### Table of minimum direct gap, ionisation energy and electron affinity for films with (001) faces

The table below gives the minimum direct gap, ionisation energy and electron affinity of 10 films with (001) faces, calculated with HSE06@PBE in GPAW 26.7.0. Before these calculations, the structures had been relaxed with PBE, which is not the method used for the values here.

| crystal | crystal structure | film | minimum direct gap (eV) | ionisation energy (eV) | electron affinity (eV) |
|---|---|---|---|---|---|
| NaF(001) | rock salt | 7.0 Å | 7.61 | 8.60 | 0.995 |
| KF(001) | – | 14 Å, K at the surface | 7.11 | 7.79 | 0.674 |
| Na3HF2(001) | C2/m | 12.7 Å | 4.73 | 5.46 | 0.731 |
| BaI2(001) | Pnma | 21.7 Å | 4.48 | 6.43 | 1.994 |
| MgS(001) | rock salt | 13.1 Å | 4.17 | 6.20 | 2.416 |
| AgCl(001) | rock salt | 14.0 Å | 3.83 | 6.68 | 4.203 |
| ZnO(001) | rock salt | 8.7 Å | 3.42 | 6.62 | 4.271 |
| AgBr(001) | rock salt | 5.8 Å | 3.39 | 6.71 | 4.157 |
| SnS2(001) | Fd-3m | 7.9 Å | 1.82 | 6.65 | 4.826 |
| PbTe(001) | rock salt | 13.1 Å | 1.55 | 4.90 | 3.360 |

- Of all the crystals listed, SnS2(001) has the largest electron affinity (4.826 eV) and KF(001) the smallest (0.674 eV).
- Compare electron affinity and minimum direct gap and you find that the larger the electron affinity, the smaller the minimum direct gap, in most but not all cases.
- A counterexample is ZnO(001), which has a larger electron affinity than PbTe(001) (4.271 eV against 3.360 eV) and still a minimum direct gap that is larger (3.42 eV against 1.55 eV).
- If we split the table, the 3 crystals that contain fluorine average 0.800 eV in electron affinity, and the rest average 3.604 eV.